### Calculated mean nearest-neighbour distance, elastic constant C44, longitudinal speed of sound and density across crystals of space group P-6m2

We computed mean nearest-neighbour distance, elastic constant C44, longitudinal speed of sound and density with LDA in SIESTA 5.4.2 for 11 crystals of space group P-6m2, and the table gives the results. The volumes here come from LDA, which usually makes them slightly smaller than measured and the densities slightly too high.

```
crystal  mean nearest-neighbour distance (Å)  C44 (GPa)  longitudinal speed of sound (km/s)  density (g/cm³)
ZrMoN2                                 2.173        154                                7.73            8.417
HfWN2                                  2.178        220                                6.47           15.331
TaCo6W                                 2.436        139                                6.28           13.483
MgZnSe2                                2.514         27                                4.42            4.507
TiWSi2                                 2.564        149                                6.08            8.336
Zn3Pd                                  2.591         59                                4.87            9.398
Ag3Pd                                  2.780         35                                4.41           11.469
Au3Pd                                  2.797         24                                3.70           18.020
Sn2SbCl                                3.061         25                                3.34            5.670
Sc3Hf                                  3.073         36                                4.63            5.960
Sn2SbBr                                3.086         26                                3.32            6.009
```

There is a clear tendency in the table for a higher elastic constant C44 to come with a higher longitudinal speed of sound. The tendency does not hold for Sn2SbBr and Au3Pd. The elastic constant C44 is 26 GPa for Sn2SbBr and 24 GPa for Au3Pd, while the longitudinal speed of sound is 3.32 km/s and 3.70 km/s respectively, so the longitudinal speed of sound of Sn2SbBr is lower. Taking the 3 crystals that contain tungsten on their own gives a mean elastic constant C44 of 169 GPa, against 48 GPa for the others. Of all entries, HfWN2 has the highest elastic constant C44, at 220 GPa, and Au3Pd the lowest, at 24 GPa.